The following table contains calculated values: the minimum direct gap, density and effective electron mass of 15 crystals of space group Cmcm, obtained with PBE in VASP 6.6.1.

| crystal | minimum direct gap (eV) | density (g/cm³) | electron mass (mₑ) |
|---|---|---|---|
| SrCdTeO | 0.295 | 5.7 | 0.09 |
| TiFe2O5 | 0.664 | 4.3 | 2.07 |
| K2CuAs | 1.124 | 3.1 | 0.27 |
| Ta3N5 | 1.457 | 9.8 | 0.42 |
| RbAu2Br3 | 1.466 | 5.8 | 0.46 |
| MgCr2O4 | 1.562 | 4.8 | 2.07 |
| CsCuCl2 | 1.871 | 3.9 | 0.36 |
| MgSn2O5 | 1.880 | 5.3 | 0.26 |
| BaZr2PbO6 | 3.208 | 7.0 | 0.66 |
| AgBF4 | 3.224 | 3.7 | 0.66 |
| Hf3N2O3 | 3.434 | 9.0 | 0.93 |
| BaCaZr2O6 | 3.489 | 5.3 | 0.67 |
| SrHfO3 | 3.979 | 7.5 | 0.58 |
| CsNaCl2 | 4.674 | 2.9 | 0.42 |
| NaBF4 | 8.056 | 2.4 | 0.64 |

Of the crystals listed, NaBF4 has the largest minimum direct gap, 8.056 eV, and SrCdTeO the smallest, 0.295 eV. Knowing the minimum direct gap of a crystal in this table does not allow a reliable estimate of its effective electron mass.

Some of these crystals exist only on paper, and calculations of this kind do not show whether all of them can be made.